### Lattice parameter a and formation energy of crystals of space group P3m1 that contain phosphorus

The lattice parameter a and formation energy of 6 crystals of space group P3m1 that contain phosphorus were calculated with rSCAN in VASP 6.6.1 and are tabulated below.

```
crystal,a (Å),formation energy (eV/atom)
GaIn2Sb2P,4.38,-0.24
In3As2P,4.27,-0.37
Al3As2P,3.96,-0.68
Ga3As2P,3.96,-0.47
AlGaInP3,3.95,-0.52
HgSiPN,3.60,0.07
```

Across the table, formation energy does not follow lattice parameter a in any evident way.